# Table of distance to the site's neighbours and density of states near the Fermi level for point defects in crystals that contain carbon

For 15 point defects in crystals that contain carbon, the distance to the site's neighbours and density of states near the Fermi level were calculated with LDA using CP2K. The results are given in the table below.

```
crystal	crystal structure	defect	mean distance to neighbours (Å)	DOS within 0.4 eV of the Fermi level (states/eV per atom)
Sc2C	CdI2 type	Si-doped, cell of 27 atoms	2.5019	0.9
Si5C	P-6m2	Sn-doped, cell of 36 atoms	2.4453	0.2
YCI	C2/m	25% Sc	2.4431	0.2
Si6SnC	P-42m	Sb-doped, cell of 32 atoms	2.3897	0.2
ZrTi2C	P6_3/mmc	25% P	2.3627	0.9
VSiC2	P3m1	12.5% Bi	2.2991	0.4
Si3Ge2C	P3m1	25% P	2.2583	0.2
ZrTiCN	R3m	14.3% Sn	2.2291	0.3
Ti3GeC2	P6_3/mmc	8.33% B	2.1543	0.3
Zr2Al4C5	R-3m	8.33% Sn	2.1528	0.1
GeSn3C2	P6_3mc	5.56% Ga	2.1267	0.1
CrMoC2	P6_3/mmc	25% Co	1.9858	0.6
BAsC2	Pmm2	6.25% O, +1% biaxial strain in the (100) plane	1.9778	0.1
V2SiC	R-3m	14.3% N	1.9588	0.9
Cr2AlC	P6_3/mmc	25% Ni	1.9498	0.6
```

Among these crystals, the distance to the site's neighbours reached its maximum of 2.5019 Å for Si-doped Sc2C and its minimum of 1.9498 Å for Cr2AlC with 25% Ni. The data gave no indication that the density of states near the Fermi level and the distance to the site's neighbours were related.